Minimum direct gaps for a set of crystals that contain oxygen

For 7 crystals that contain oxygen, minimum direct gaps were calculated with PBEsol using Quantum ESPRESSO 7.5. The results are given below. All structures were first relaxed with LDA and then used as input. Unlike the other columns, the mean atomic mass does not come from the calculations but from the formula.

```
crystal           structure  minimum direct gap (eV)  mean atomic mass (u)
Li2TaNbO6                R3                     3.59                 38.37
PbZrO3     cubic perovskite                     2.38                 69.28
Sr3MgPtO6              R-3c                     2.80                 52.57
AlAgO2                 R-3m                     2.19                 41.71
BaTiO3     cubic perovskite                     1.90                 46.64
LiLaSb2O7             I-4m2                     0.43                 45.58
ZnO                P4_2/mnm                     0.76                 40.69
```

In this table, minimum direct gap and mean atomic mass appear unrelated. The largest minimum direct gap in the table belongs to Li2TaNbO6 (3.59 eV), the smallest to LiLaSb2O7 (0.43 eV).

Calculations of this type leave open whether these crystals can all be made. Some of them have so far existed only on paper.